## Calculated transverse speed of sound, maximum zone-centre phonon frequency without LO shift and minimum optical phonon frequency of crystals that contain chlorine

The following table lists 10 crystals that contain chlorine together with their transverse speed of sound, maximum zone-centre phonon frequency without LO shift and minimum optical phonon frequency, values that were obtained from PBE calculations carried out in SIESTA.

```
crystal            transverse speed of sound (km/s)  max. phonon at Γ, no LO shift (cm⁻¹)  min. optical phonon at Γ (cm⁻¹)
Cu4Br3Cl (Pm-3m)                              1.356                                   141                           -63.37
Mg4As2BrCl (P2/m)                             2.495                                   332                           -62.66
ZrVCl6 (Fm-3m)                                3.005                                   362                           -62.38
ZrNbCl6 (Fm-3m)                               3.050                                   380                           -39.24
ZrTaCl6 (Fm-3m)                               2.771                                   386                           -34.44
Tl3Br2Cl (P-6m2)                              0.977                                   134                            20.94
KTlCl2 (P-3m1)                                1.424                                   160                            43.84
SrCdPCl (Pmm2)                                1.897                                   288                            53.34
CdPtCl6 (R-3)                                 1.817                                   326                            68.09
NaLiBrCl (R3m)                                2.304                                   308                            86.04
```

Of all the crystals listed, ZrNbCl6 shows the highest transverse speed of sound (3.050 km/s), while the lowest transverse speed of sound belongs to Tl3Br2Cl (0.977 km/s). There is a general tendency for the maximum zone-centre phonon frequency without LO shift to increase along with the transverse speed of sound: a higher transverse speed of sound usually goes together with a higher maximum zone-centre phonon frequency without LO shift.

An exception can be seen in ZrVCl6 compared with ZrTaCl6, since ZrVCl6 has a higher transverse speed of sound (3.005 km/s as opposed to 2.771 km/s) but a lower maximum zone-centre phonon frequency without LO shift (362 cm⁻¹ as opposed to 386 cm⁻¹). Taken as a group, the 3 crystals that contain zirconium show a mean transverse speed of sound of 2.942 km/s, compared with 1.753 km/s for the others. In the table of phonon frequencies, a negative entry denotes an imaginary frequency, which shows that the structure is not stable in the form considered here. Whether all of these crystals can be prepared is not something these calculations reveal, and several of them exist so far only on paper.